## Mean nearest-neighbour distance and effective hole mass of crystals of space group C2/m

Calculated values of mean nearest-neighbour distance and effective hole mass are given for 6 crystals of space group C2/m. All calculations were carried out in VASP 6.6.1 at the PBEsol level.

| crystal | mean nearest-neighbour distance (Å) | hole mass (mₑ) |
|---|---|---|
| Zr2Al2O7 | 1.816 | 1.6 |
| BaSi2O5 | 1.823 | 2.2 |
| YAlGa2N4 | 2.067 | 0.6 |
| ZnSn2O3 | 2.105 | 0.7 |
| Sc2AlIn2N5 | 2.174 | 0.7 |
| YSc2InN4 | 2.272 | 0.5 |

Of all entries, YSc2InN4 has the largest mean nearest-neighbour distance, at 2.272 Å, and Zr2Al2O7 the smallest, at 1.816 Å. In general, a larger mean nearest-neighbour distance goes with a smaller effective hole mass in this table, although the relation does not hold for every pair. One deviation is found for Sc2AlIn2N5 and YAlGa2N4. The mean nearest-neighbour distance is 2.174 Å for Sc2AlIn2N5 and 2.067 Å for YAlGa2N4, while the effective hole mass is 0.7 mₑ and 0.6 mₑ, so the effective hole mass of Sc2AlIn2N5 is larger despite its larger mean nearest-neighbour distance.